Using PBE calculations run in Quantum ESPRESSO 7.5, the band gaps were determined for 11 crystals that contain hafnium. The results are shown below. Structural relaxation had been carried out with LDA before the properties were calculated. The mean atomic mass listed in the table is obtained from the formula, not from the calculations.

| crystal | band gap (eV) | mean atomic mass (u) |
|---|---|---|
| HfSiO4 (I-4m2) | 4.245 | 45 |
| ZrHf3O8 (C2/m) | 3.959 | 63 |
| MgHfBi2O6 (R3) | 3.125 | 72 |
| HfSiGeSnO8 (I-4m2) | 2.596 | 44 |
| Ba2HfTiO6 (P4/mmm) | 2.460 | 60 |
| Hf2AgIrSn2 (R3m) | 0.753 | 149 |
| HfGa6Fe6 (Immm) | 0.000 | 72 |
| HfTiTaN3 (P3m1) | 0.000 | 75 |
| HfNb2Pb3O9 (Cmmm) | 0.000 | 75 |
| HfN (rock salt) | 0.000 | 96 |
| Hf3MoN4 (Pmn2_1) | 0.000 | 86 |

For the 6 crystals that contain oxygen, the band gap averages 2.731 eV. The remaining entries average 0.151 eV. In these crystals, a higher mean atomic mass generally goes along with a smaller band gap. Comparing Hf2AgIrSn2 with HfGa6Fe6 shows a departure from the tendency: Hf2AgIrSn2 has the higher mean atomic mass (149 u versus 72 u) but the larger band gap (0.753 eV versus 0.000 eV).